Calculation setup: r2SCAN, code VASP. The table gives Debye temperature and band gap for 21 crystals that contain oxygen. Mean atomic mass is fixed by composition and is listed for reference, not as a result.

| crystal | structure | mean atomic mass (u) | elastic Debye temperature (K) | band gap (eV) |
|---|---|---|---|---|
| SnO | rock salt | 67.35 | 253.4 | 0.00 |
| Sr3MgO4 | Pm-3m | 43.90 | 498.4 | 2.70 |
| ReMoO6 | P4mm | 47.27 | 572.0 | 0.00 |
| Au2O | Pn-3m | 136.65 | 81.5 | 0.25 |
| TeO3 | R-3c | 43.90 | 621.1 | 1.94 |
| WSO2 | P4/mmm | 61.97 | 518.2 | 0.00 |
| Zr2N2O | I4/mmm | 45.29 | 400.3 | 2.04 |
| SiCO4 | F-43m | 17.35 | 838.8 | 6.28 |
| SrO | P6_3/mmc | 51.81 | 303.2 | 3.00 |
| MgTa2O6 | C2/m | 53.58 | 388.2 | 4.92 |
| YScO3 | R-3 | 36.37 | 562.5 | 5.01 |
| Zr3GeO8 | Cmmm | 39.52 | 643.1 | 2.88 |
| CaSiO3 | cubic perovskite | 23.23 | 1001.7 | 4.81 |
| Sn4S7O | R3m | 59.60 | 318.6 | 1.28 |
| SiO2 | P4_12_12 | 20.03 | 558.8 | 6.33 |
| Si2GeSnO8 | Immm | 31.29 | 825.2 | 3.34 |
| SrAs2O6 | P-31m | 37.05 | 526.6 | 4.33 |
| ZrGeO4 | Cmmm | 37.98 | 664.2 | 1.93 |
| TaAgO3 | cubic perovskite | 67.36 | 482.4 | 2.34 |
| GdLuO3 | P3m1 | 76.04 | 313.9 | 4.37 |
| KTaO3 | R-3 | 53.61 | 338.1 | 5.00 |

The highest Debye temperature in the table belongs to CaSiO3 (1001.7 K), the lowest to Au2O (81.5 K). Sorting by Debye temperature roughly reverses the order by mean atomic mass, with a higher Debye temperature usually meaning a lower mean atomic mass. Compare TaAgO3 with SrO: Debye temperature 482.4 K against 303.2 K, so TaAgO3 has the higher Debye temperature. Its mean atomic mass, 67.36 u, is still higher than the 51.81 u of SrO.